## Calculated minimum direct gap and energy above the bulk of sheets that contain tellurium

For 7 sheets that contain tellurium I calculated the minimum direct gap and energy above the bulk with r2SCAN+rVV10, using VASP 6.6.1, and the following table sets out the results.

```
crystal              form  minimum direct gap (eV)  energy above the bulk (J/m²)
Mo2Te3S          3 layers                     0.41                          0.38
Ge2Sb4Te7Se  single layer                     0.61                          0.32
GeSb2Te4     single layer                     0.62                          0.34
WMoTe4           4 layers                     0.99                          0.36
W2Te3S           2 layers                     1.14                          0.33
ScBiTe2S     single layer                     1.15                          0.44
InTe             2 layers                     1.50                          0.23
```

If there is a connection between energy above the bulk and minimum direct gap in these crystals, the table does not show it clearly. I find the highest energy above the bulk for ScBiTe2S, at 0.44 J/m², and the lowest for InTe, at 0.23 J/m². Among the 3 crystals that contain sulfur, the energy above the bulk averages 0.38 J/m². Among the others it averages 0.31 J/m².